## How films with (100) faces compare in work function and surface energy

For 14 films with (100) faces, we calculated the work function and surface energy. The calculations used PBEsol and were carried out in the unnamed plane-wave code.

| crystal | crystal structure | film | work function (eV) | surface energy (J/m²) |
|---|---|---|---|---|
| WMo(100) | C2/m | 8.9 Å | 4.80 | 3.3 |
| Nb5W2(100) | I4/mmm | 8.0 Å | 3.87 | 3.1 |
| V8N(100) | P4_2/mnm | 12.9 Å | 4.77 | 3.0 |
| CoRh(100) | C2/m | 8.3 Å | 5.19 | 2.4 |
| ThCu2Si2(100) | I4/mmm | 8.2 Å | 4.11 | 1.8 |
| TiSiGe(100) | C2/c | 4.2 Å | 4.38 | 1.6 |
| CoCuGe2(100) | Pmn2_1 | 5.2 Å | 4.43 | 1.5 |
| Si2GeC(100) | Pmn2_1 | 5.1 Å | 4.87 | 1.4 |
| CaPdBN(100) | P4/nmm | 16.8 Å | 3.32 | 1.4 |
| ThGe2(100) | Cmmm | 4.0 Å | 4.74 | 1.3 |
| LaSi2(100) | I4_1/amd | 8.5 Å | 3.48 | 1.2 |
| BaCu2As2(100) | I4/mmm | 10.5 Å | 3.92 | 0.9 |
| AlBP2(100) | C2/m | 11.8 Å | 5.27 | 0.8 |
| Pb3Te2S(100) | I4/mmm | 6.7 Å | 4.36 | 0.4 |

There is no clear link between the work function and the surface energy in these crystals. At the top of the surface energy scale sits WMo(100), with 3.3 J/m². At the bottom sits Pb3Te2S(100), with 0.4 J/m².